### Crystals of space group P4_2/mcm: lattice parameter a, density and formation energy

This table holds calculated lattice parameter a, density and formation energy for 7 crystals of space group P4_2/mcm. The method is SevenNet-l3i5, the program SevenNet.

| crystal | a (Å) | density (g/cm³) | formation energy (eV/atom) |
|---|---|---|---|
| BaRu2PbO6 | 5.68 | 8.140 | -1.3087 |
| LaAl2BiO6 | 5.37 | 7.473 | -2.6779 |
| Y2O3 | 5.39 | 4.577 | -3.2163 |
| KBiF6 | 5.48 | 3.995 | -2.2522 |
| KTaF6 | 5.34 | 3.895 | -3.3223 |
| KSbF6 | 5.31 | 3.223 | -2.6271 |
| KNbF6 | 5.36 | 2.846 | -3.1455 |

Crystals with a higher density mostly have a larger lattice parameter a as well. Compare LaAl2BiO6 with KBiF6: density 7.473 g/cm³ against 3.995 g/cm³, lattice parameter a 5.37 Å against 5.48 Å. The density of LaAl2BiO6 is higher, and still its lattice parameter a is smaller. The 4 crystals that contain potassium have a mean density of 3.490 g/cm³, the others one of 6.730 g/cm³. At 8.140 g/cm³, the density of BaRu2PbO6 is the highest in the table. At 2.846 g/cm³, that of KNbF6 is the lowest.